# Crystals that contain nickel: net spin moments per atom

The net spin moments per atom given here for 9 crystals that contain nickel are computed values. They come from WC calculations carried out with FLEUR MaX-R8.1. Structural relaxation was done separately, using PBEsol. The mean atomic mass is given for reference. It is obtained from the formula, not from the calculations.

```
crystal             net moment per atom (μB)  mean atomic mass (u)
Ni3Au (Cu3Au type)                       0.4                  93.3
CoNiCu3Pt (P4mm)                         0.4                  83.9
Mn2NiCuSb2 (R3m)                         1.4                  79.3
Al4Co2NiIr (Pmm2)                        0.1                  59.6
CoNi4 (I4/m)                             0.8                  58.7
MnFe2Ni3 (P2/m)                          1.4                  57.1
FeNiB (Fmmm)                             0.5                  41.8
Li4NiRu3O8 (R-3m)                        0.4                  32.4
Li4Fe3NiO8 (R-3m)                        0.3                  23.9
```

Net spin moment per atom and mean atomic mass show no clear relation in this table.